This table contains 11 films that contain oxygen with their minimum direct gap and ionisation energy, calculated with PBE+D3(BJ) in VASP 6.6.1. Input structures: relaxed with PBEsol.

| crystal | crystal structure | film | minimum direct gap (eV) | ionisation energy (eV) |
|---|---|---|---|---|
| Ag2O(111) | Pn-3m | 10.9 Å | 0.41 | 4.9 |
| Cu2O(111) | Pn-3m | 9.8 Å | 0.55 | 4.8 |
| SnO2(001) | rutile | 6.4 Å | 0.84 | 6.8 |
| Bi2SO2(101) | I4/mmm | 7.3 Å | 2.05 | 4.9 |
| MgZnO2(11-20) | P3m1 | 9.8 Å | 2.12 | 5.7 |
| LaAgO2(11-20) | R-3m | 5.7 Å | 2.27 | 3.8 |
| ZnO(001) | rock salt | 6.4 Å | 2.28 | 5.0 |
| MgSnO3(0001) | R-3 | 9.4 Å | 3.19 | 6.1 |
| CO2(0001) | P3_121 | 6.1 Å | 5.33 | 9.2 |
| KClO4(001) | Pnma | 10.9 Å | 5.61 | 7.4 |
| SiO2(100) | P4_32_12 | 7.5 Å | 5.71 | 8.0 |

Among the crystals listed, ionisation energy is highest for CO2(0001) and lowest for LaAgO2(11-20), with 9.2 eV and 3.8 eV respectively. In most cases, the larger the minimum direct gap, the higher the ionisation energy. LaAgO2(11-20) and SnO2(001) do not follow this tendency. The minimum direct gap of LaAgO2(11-20) is larger (2.27 eV vs. 0.84 eV), yet its ionisation energy is lower than that of SnO2(001) (3.8 eV vs. 6.8 eV).